The table lists the density and mean nearest-neighbour distance of 7 crystals of space group Imm2 that contain oxygen. The values were calculated with rigid-ion Morse in LAMMPS. Unlike the other values, the mean atomic mass follows directly from the formula.

| crystal | density (g/cm³) | mean atomic mass (u) | mean nearest-neighbour distance (Å) |
|---|---|---|---|
| ZrSiO4 | 2.018 | 30.6 | 1.71 |
| Al2Co3GeO8 | 5.209 | 30.8 | 1.84 |
| Zr2SiGeO8 | 5.191 | 34.3 | 1.88 |
| ZrSiGeSnO8 | 5.675 | 36.6 | 1.88 |
| MgSc2ZnAl2O8 | 4.002 | 25.8 | 1.96 |
| MgZn2O3 | 4.759 | 33.8 | 1.97 |
| BaMgMnO3 | 5.247 | 44.1 | 2.18 |

The table shows a tendency. The higher the density, the higher the mean atomic mass, in most cases. Compare Al2Co3GeO8 and Zr2SiGeO8. The density is 5.209 g/cm³ for Al2Co3GeO8 and 5.191 g/cm³ for Zr2SiGeO8. The mean atomic mass is 30.8 u for Al2Co3GeO8 and 34.3 u for Zr2SiGeO8. So Al2Co3GeO8 has the higher density but the lower mean atomic mass. The density ranges from 2.018 g/cm³ for ZrSiO4 to 5.675 g/cm³ for ZrSiGeSnO8.